## Worked example with crystals that contain oxygen: minimum direct gaps

Below you will find 15 crystals that contain oxygen. Their minimum direct gaps were calculated with PBE, and GPAW was the program used. One detail to keep in mind is that the crystal structures were relaxed with PBEsol before these calculations were made. Unlike the other columns, the mean atomic mass comes from the formula alone, not from the calculations.

\begin{tabular}{lrrr}
\hline
crystal & structure & minimum direct gap (eV) & mean atomic mass (u) \\
\hline
K3AuH4O4 & Imm2 & 0.3 & 31.9 \\
MgAs2O6 & P4\_2/mnm & 0.7 & 30.0 \\
ScAlBi2O6 & P4/mmm & 1.1 & 58.6 \\
TiC3O8 & Cmmm & 1.3 & 17.7 \\
Sr2ScTaO6 & Amm2 & 1.6 & 49.7 \\
TiO2 & fluorite & 1.9 & 26.6 \\
MgNb2O6 & P4\_2/mnm & 2.3 & 34.0 \\
SiPb6O8 & P6\_3mc & 2.3 & 93.3 \\
ZrHf2TiO8 & Pmm2 & 2.4 & 52.0 \\
Sr2HfTiO6 & I4/m & 2.9 & 49.8 \\
LaTaO4 & I-4m2 & 3.0 & 64.0 \\
Ge2N2O & Imm2 & 3.2 & 37.9 \\
TiO2 & Fd-3m & 3.2 & 26.6 \\
Ge3CO8 & C2 & 3.5 & 29.8 \\
LuBO3 & R-3c & 5.6 & 46.8 \\
\hline
\end{tabular}

Among these crystals, LuBO3 has the largest minimum direct gap (5.6 eV). The smallest value, 0.3 eV, is found for K3AuH4O4. A first guess might be that mean atomic mass and minimum direct gap go together, but in this table they show no clear relation.